## Calculated work function and density of states near the Fermi level of films that contain aluminium

The values in the table were not taken from experiment but calculated with LDA in Quantum ESPRESSO: they gave the work function and density of states near the Fermi level of 17 films that contain aluminium.

```
crystal            crystal structure                     film  work function (eV)  DOS within 0.2 eV of the Fermi level (states/eV per atom)
Al2CoRu(001)                    P2_1                    4.7 Å                4.54                                                        1.1
Mn3Al3Ir2(0001)                    –   8 Å, Al at the surface                4.83                                                        0.9
Hf10Al2Si3(101)                    –  10 Å, Al at the surface                3.97                                                        0.8
Al3Co(111)                Cu3Au type                    4.3 Å                4.67                                                        0.7
TaAl2Ni(100)                   I-4m2                    9.4 Å                4.46                                                        0.7
Ti2AlSi3(010)                      –   8 Å, Al at the surface                4.55                                                        0.7
AlNi2Cu(101)                       –   8 Å, Al at the surface                5.01                                                        0.6
AlCoW(0001)                   P3_112                    6.4 Å                4.80                                                        0.6
Al9Co5Sb6(111)                     –  11 Å, Sb at the surface                3.91                                                        0.6
AlNi2Bi(100)                  Pmn2_1                    7.9 Å                4.60                                                        0.5
TiNb2Al9(100)                   C2/m                   13.6 Å                4.49                                                        0.5
Al2Ru(311)              antifluorite                   12.2 Å                4.34                                                        0.5
Zn3Al8In4Pt3(100)                  –   9 Å, In at the surface                4.46                                                        0.5
Al9Co5Ag6(111)                     –  11 Å, Ag at the surface                5.15                                                        0.5
HfAlAu4(110)                       –   9 Å, Hf at the surface                4.93                                                        0.4
ZnAl4Pt(100)                       –   9 Å, Al at the surface                4.27                                                        0.4
AlIn2Ni2(0001)                     –  10 Å, Al at the surface                4.54                                                        0.4
```

In this set, the work function ranged from 3.91 eV for Al9Co5Sb6(111) to 5.15 eV for Al9Co5Ag6(111). We found no clear connection between density of states near the Fermi level and work function among these crystals.